**Lattice parameter a and lattice thermal conductivity at 300 K for a set of crystals with the wurtzite structure**

This table collects calculated lattice parameter a and lattice thermal conductivity at 300 K for 8 crystals with the wurtzite structure. The calculations were carried out in UPET with PET-OMat-S+D3(BJ). The mean atomic mass is fixed by the formula, so it is not one of the calculated results.

| crystal | a (Å) | lattice thermal conductivity at 300 K (W/(m K)) | mean atomic mass (u) |
|---|---|---|---|
| GaAs | 4.0066 | 32.1 | 72.3 |
| CdS | 4.1530 | 12.9 | 72.2 |
| InN | 3.5564 | 112.8 | 64.4 |
| MgSe | 4.2059 | 16.3 | 51.6 |
| GaP | 3.8385 | 107.6 | 50.3 |
| ZnO | 3.2622 | 47.1 | 40.7 |
| BP | 3.1710 | 420.5 | 20.9 |
| SiC | 3.0705 | 523.5 | 20.0 |

Looking at the lattice parameter a, the two ends of the range are MgSe at 4.2059 Å and SiC at 3.0705 Å. The data suggest that the lattice parameter a tends to decrease as the lattice thermal conductivity at 300 K increases, even if not every crystal follows this. InN and ZnO are a case where the tendency fails, since InN has the higher lattice thermal conductivity at 300 K (112.8 W/(m K) compared with 47.1 W/(m K)) but a lattice parameter a that is larger (3.5564 Å compared with 3.2622 Å).